For 14 point defects in crystals that contain titanium, the density of states near the Fermi level, defect formation energy and maximum shift of a host atom were calculated with PBEsol using Quantum ESPRESSO 7.5, and the results are collected below.

| crystal | crystal structure | defect | DOS within 0.4 eV of the Fermi level (states/eV per atom) | defect formation energy (eV) | max. shift of a host atom (Å) |
|---|---|---|---|---|---|
| Sr2TiNbO6 | Fm-3m | Sr vacancy, cell of 29 atoms | 0.129 | 3.574 | 0.113 |
| ScTiN2 | R-3m | Sc vacancy, cell of 27 atoms | 0.236 | 4.727 | 0.084 |
| Ti2SnBrN3 | P4/mmm | N vacancy (5-fold site), cell of 27 atoms | 0.447 | 1.690 | 0.763 |
| HfTiSi4 | Amm2 | Ti-on-Si antisite (site 1 of 4), cell of 30 atoms | 0.292 | −0.127 | 0.184 |
| ZrTiCN | R3m | Ti vacancy, cell of 27 atoms | 0.213 | 6.298 | 0.140 |
| Ti3AlN4 | P-43m | N vacancy, cell of 31 atoms | 0.564 | 3.792 | 0.141 |
| ZrTiC2 | R-3m | Ti-on-Zr antisite, cell of 28 atoms | 0.169 | 0.168 | 0.061 |
| TiTaNbN3 | Pmm2 | Ta-on-Ti antisite, cell of 24 atoms | 0.362 | 0.440 | 0.027 |
| Ti2CN | Amm2 | N vacancy (site 2 of 3), cell of 23 atoms | 0.299 | 3.007 | 0.093 |
| Ti5C2N3 | R-3m | Ti vacancy (site 2 of 3), cell of 39 atoms | 0.267 | 4.479 | 0.072 |
| Zr2Ti2CN3 | R3m | N vacancy (next to 3 Ti and 3 Zr), cell of 31 atoms | 0.336 | 3.031 | 0.104 |
| Ti3Au | Pm-3n | Au vacancy, cell of 31 atoms | 1.179 | 4.499 | 0.024 |
| TiN | Immm | N vacancy, +1% biaxial strain in the (110) plane, cell of 31 atoms | 0.413 | 2.915 | 0.105 |
| Zr3Ti2Si3 | P6_3/mcm | B interstitial, cell of 33 atoms | 0.607 | −0.703 | 0.032 |

The largest maximum shift of a host atom belongs to the N vacancy in Ti2SnBrN3, and the smallest to the Au vacancy in Ti3Au. No clear link between the maximum shift of a host atom and the density of states near the Fermi level shows up in these results.

Defect energies are given for neutral defects, with atoms exchanged with the pure elements.